# Table of minimum optical phonon frequency and maximum zone-centre phonon frequency without LO shift for crystals of four elements

Calculated minimum optical phonon frequency and maximum zone-centre phonon frequency without LO shift are given here for 10 crystals of four elements. The method is MACE-MPA-0, and the program is MACE 0.3.16. The mean atomic mass is taken from the formula, not from the calculations.

```
crystal	structure	min. optical phonon at Γ (cm⁻¹)	mean atomic mass (u)	max. phonon at Γ, no LO shift (cm⁻¹)
AlInSbAs	R3m	40	84.6	330.2
BaSrPb2O6	P4mm	-74	73.5	590.6
Zn2CdHgS4	Cm	35	71.5	301.9
CaHf2PbO6	Amm2	-30	70.0	748.4
ScZnAlPd	F-43m	93	60.9	244.2
Ni6PtRuSi8	Pm	76	54.6	390.5
KLaSn2O6	I-42m	-111	51.1	696.8
Na2ScTa2O8	P4/mmm	-286	44.7	822.2
Ti2MoSnO8	Immm	-126	36.5	716.4
HfSi4GeN8	Pm	72	34.0	956.0
```

- Crystals with a higher mean atomic mass mostly have a lower maximum zone-centre phonon frequency without LO shift. The rule has exceptions.
- Compare BaSrPb2O6 with ScZnAlPd. The mean atomic mass of BaSrPb2O6 is higher: 73.5 u against 60.9 u. The maximum zone-centre phonon frequency without LO shift of BaSrPb2O6 is higher: 590.6 cm⁻¹ against 244.2 cm⁻¹.
- At 956.0 cm⁻¹, HfSi4GeN8 has the highest maximum zone-centre phonon frequency without LO shift in the table. At the other end stands ScZnAlPd, with 244.2 cm⁻¹.

In this table, a phonon frequency below zero is an imaginary frequency. The structure in this form is then not stable.